Table of band gap and formation energy for crystals of space group P4/mmm that contain fluorine

Here we give the band gap and formation energy of 7 crystals of space group P4/mmm that contain fluorine. The values come from PBE calculations in VASP 6.6.1. Unlike the other columns, the mean atomic mass follows directly from the formula.

| crystal | mean atomic mass (u) | band gap (eV) | formation energy (eV/atom) |
|---|---|---|---|
| CsRbF2 | 64.1 | 5.09 | −2.6425 |
| TlHF2 | 60.8 | 0.00 | −1.0205 |
| ScHF2 | 21.0 | 2.97 | −2.7076 |
| CsLiZnF4 | 40.2 | 3.92 | −2.4971 |
| LiCuF2 | 27.1 | 0.00 | −1.7962 |
| BaCdF4 | 54.3 | 3.80 | −2.9809 |
| CuAgF2 | 52.4 | 0.00 | −0.8201 |

The formation energy and the band gap tend to move in opposite ways. A higher formation energy usually comes with a smaller band gap. Compare CsRbF2 and BaCdF4: formation energy −2.6425 eV/atom and −2.9809 eV/atom, band gap 5.09 eV and 3.80 eV. Here the crystal with the higher formation energy has the larger band gap, against the trend. CuAgF2 has the highest formation energy in the table, −0.8201 eV/atom. BaCdF4 has the lowest, −2.9809 eV/atom.

Expect the PBE band gaps to be somewhat smaller than measured values, as is usual.